The table below gives the density and elastic constant C44 of 11 crystals of space group I-4m2, calculated with SevenNet-l3i5 in SevenNet 0.13.0.

| crystal | density (g/cm³) | C44 (GPa) |
|---|---|---|
| TiVO4 | 3.883 | 36.29 |
| VGaSi2O8 | 4.307 | 51.97 |
| YSc2Ga2N5 | 4.548 | 61.68 |
| AlGa4SbAs4 | 4.853 | 33.46 |
| In3As2P | 5.083 | 29.57 |
| ScTaSi2O8 | 5.328 | 94.14 |
| LaTi2TaO8 | 5.611 | 4.89 |
| TaVO4 | 6.411 | 35.36 |
| BaMnCoAs2 | 6.459 | 27.63 |
| GdNiRuSi2 | 7.683 | 56.41 |
| Zr2HfNbN4 | 8.974 | 79.05 |

There is no evident connection here between density and elastic constant C44. Of the crystals listed, Zr2HfNbN4 has the highest density (8.974 g/cm³) and TiVO4 the lowest density (3.883 g/cm³). Averaged over the 3 crystals that contain gallium, the density is 4.569 g/cm³. For the others the mean is 6.179 g/cm³.